**Screening of crystals of space group Fmm2 by bulk modulus and shear modulus**

Here are 9 crystals of space group Fmm2 with their bulk modulus and shear modulus. Every value was computed with PBE, and the runs were done in VASP 6.6.1.

| crystal | bulk modulus (GPa) | shear modulus (GPa) |
|---|---|---|
| Be6BiAsP2 | 78.58 | 52.0 |
| Si3Ge | 74.43 | 44.9 |
| Si3Sn | 64.06 | 36.5 |
| MgZnCd2Se2S2 | 52.64 | 18.9 |
| Zn3CdTe2Se2 | 46.38 | 20.9 |
| ZnCd3Te2Se2 | 41.87 | 16.1 |
| Mg6BiSbAs2 | 38.23 | 15.3 |
| Na3SbSe2S2 | 17.97 | 7.8 |
| Ca2Cd2SbAsI2 | 15.78 | 3.8 |

- As a rule, though not without exceptions, a crystal with a higher bulk modulus in this table also has a higher shear modulus.
- Compare MgZnCd2Se2S2 with Zn3CdTe2Se2: the bulk modulus is higher for MgZnCd2Se2S2 (52.64 GPa against 46.38 GPa), while the shear modulus is lower (18.9 GPa against 20.9 GPa).
- The 3 crystals that contain antimony have a mean shear modulus of 9.0 GPa, compared with 31.6 GPa for the rest.